The table below covers 11 point defects in crystals that contain nickel and gives the density of states near the Fermi level and distance to the site's neighbours of each. r2SCAN calculations in the unnamed code supply every value.

\begin{tabular}{lrrrr}
\hline
crystal & crystal structure & defect & DOS within 0.4 eV of the Fermi level (states/eV per atom) & mean distance to neighbours (Å) \\
\hline
LaNi2P2 & I4/mmm & 5.56\% S & 0.6 & 2.494 \\
NbAl2Ni & I-4m2 & Si-doped, cell of 36 atoms & 0.8 & 2.725 \\
NiCu2Au & P2/m & 25\% Li & 0.6 & 2.580 \\
CoNiSi2 & Pmn2\_1 & 12.5\% Sb, −1.5\% biaxial strain in the (100) plane & 0.3 & 2.540 \\
TiCo2NiSi5 & Imm2 & Zr-doped, cell of 36 atoms & 0.4 & 2.655 \\
Al2Ni3Cu3 & P-4m2 & Au-doped, cell of 32 atoms & 0.4 & 2.603 \\
NiB & Cmcm & Co-doped, cell of 24 atoms & 0.3 & 2.114 \\
Ni3Se4 & C2/m & 25\% S & 0.6 & 2.384 \\
Ti2Al9Ni2Cu2 & P3m1 & 25\% Co & 0.4 & 2.602 \\
NiSb & NiAs type & Ge-doped, cell of 32 atoms & 0.5 & 2.531 \\
Ta2Ni & I4/mcm & Mn-doped, cell of 24 atoms & 0.9 & 2.580 \\
\hline
\end{tabular}

The density of states near the Fermi level varies without any clear dependence on the distance to the site's neighbours. For the 3 crystals that contain aluminium, the distance to the site's neighbours averages 2.643 Å, compared with 2.485 Å for the rest.